For 9 crystals that contain tantalum, the minimum optical phonon frequency, Young's modulus, density and elastic constant C11 were calculated with SevenNet-0 using SevenNet and are given below.

| crystal | structure | min. optical phonon at Γ (cm⁻¹) | Young's modulus (GPa) | density (g/cm³) | C11 (GPa) |
|---|---|---|---|---|---|
| HfTa2Nb2N5 | I4mm | 51 | 287.8 | 11.9 | 444.2 |
| Ta3NbCr2C6 | P3 | 78 | 145.1 | 9.9 | 269.1 |
| TiTa3Cr2C6 | P3 | 80 | 124.2 | 9.6 | 236.2 |
| TaNb5N6 | P-6m2 | 64 | 240.0 | 9.3 | 374.6 |
| Ta2Co12P7 | P-6 | -52 | 131.7 | 8.9 | 271.5 |
| Sr3Hf2TaO9 | P-3m1 | -54 | 189.0 | 7.5 | 250.5 |
| Ti3TaC4 | Pm-3m | 145 | 363.8 | 7.4 | 542.5 |
| YTaO4 | I4_1md | 68 | 164.2 | 6.8 | 344.0 |
| TaInSi2O8 | I-4m2 | 123 | 218.0 | 6.1 | 374.6 |

The highest Young's modulus in the table is found for Ti3TaC4 (363.8 GPa), the lowest for TiTa3Cr2C6 (124.2 GPa). In most cases, the elastic constant C11 is higher where the Young's modulus is higher. The tendency is not followed by Sr3Hf2TaO9 and Ta2Co12P7. Although the Young's modulus of Sr3Hf2TaO9 is higher (189.0 GPa against 131.7 GPa), its elastic constant C11 is lower than that of Ta2Co12P7 (250.5 GPa against 271.5 GPa). A negative entry in the table of phonon frequencies is to be read as an imaginary frequency. Such a frequency indicates that the structure, in this form, is not stable.